### Crystals of three elements: band gap and effective electron mass

Here we compare band gap and effective electron mass for 6 crystals of three elements. The values come from calculations with optB88-vdW, run in CP2K. The structures were relaxed beforehand with rev-vdW-DF2, a different method. The calculations do not give the mean atomic mass. It follows directly from the formula.

```
crystal   structure  band gap (eV)  electron mass (mₑ)  mean atomic mass (u)
Zr2SeS3        P3m1            0.5                0.70                    60
Sc4GeTe7      P-3m1            0.5                0.63                    95
MgGeO2         P4mm            1.3                0.61                    32
InBN2          Pmm2            0.9                0.40                    38
Sn2SeS3        P3m1            0.6                0.35                    69
Al3Ga5N8       Pmm2            1.9                0.22                    34
```

Zr2SeS3 has the largest effective electron mass in the table, at 0.70 mₑ. Al3Ga5N8 has the smallest effective electron mass, at 0.22 mₑ. Crystals with a larger band gap mostly have a smaller effective electron mass. The trend is not strict. MgGeO2 goes against this. Its band gap is larger than that of Sn2SeS3, 1.3 eV against 0.6 eV. Yet its effective electron mass is larger: 0.61 mₑ against 0.35 mₑ.